Computed maximum atomic spin moment and gap between filled and empty levels of point defects in crystals that contain fluorine

For 6 point defects in crystals that contain fluorine, the maximum atomic spin moment and gap between filled and empty levels were calculated with PBEsol in FLEUR. The results are given below.

| crystal | crystal structure | defect | max. spin moment of an atom (μB) | gap between filled and empty levels (eV) |
|---|---|---|---|---|
| Mg3NiF8 | P2/m | 12.5% O | 1.765 | 0.07 |
| SrF2 | fluorite | F vacancy, cell of 23 atoms | 0.028 | 0.47 |
| LiF | I4/mmm | Li vacancy, −1.6% biaxial strain in the (001) plane, cell of 31 atoms | 0.092 | 0.00 |
| MgCdF4 | Cmmm | 25% O, +1.5% biaxial strain in the (010) plane | 0.775 | 0.50 |
| NaF | rock salt | H interstitial, cell of 33 atoms | 0.447 | 2.17 |
| SrCaF4 | R-3m | In-doped, −1.5% biaxial strain in the (0001) plane, cell of 24 atoms | 0.394 | 0.11 |

Sorting by maximum atomic spin moment does not produce any recognizable order in the gap between filled and empty levels. At 2.17 eV, the gap between filled and empty levels of the H interstitial in NaF is the largest in the set. The gap between filled and empty levels of the Li vacancy in LiF, 0.00 eV, is the smallest.